Density and mean nearest-neighbour distance of crystals that contain palladium

The table lists the density and mean nearest-neighbour distance of 10 crystals that contain palladium. All values were calculated with r2SCAN in GPAW.

```
crystal	structure	density (g/cm³)	mean nearest-neighbour distance (Å)
Cs2PdBr6	Fm-3m	4.53	2.792
Ti3PdSi4	Pm	5.06	2.466
Ti2PdSi3	C222	5.45	2.561
PdAs2O6	P-31m	6.11	1.888
TiPdSi2	P4/mmm	6.20	2.670
Sc2InPd	F-43m	6.69	2.927
TiPdSiGe	Pmn2_1	6.98	2.546
PdSb4	Ccce	7.80	2.764
PdO	wurtzite	8.23	1.950
Pd2BiSb	P-6m2	10.38	2.798
```

In this table, the mean nearest-neighbour distance and the density show no clear relation. The largest mean nearest-neighbour distance belongs to Sc2InPd. The smallest mean nearest-neighbour distance belongs to PdAs2O6. The mean nearest-neighbour distance is almost equal for PdSb4 (2.764 Å) and Pd2BiSb (2.798 Å). The density is not. It is 7.80 g/cm³ for PdSb4 and 10.38 g/cm³ for Pd2BiSb.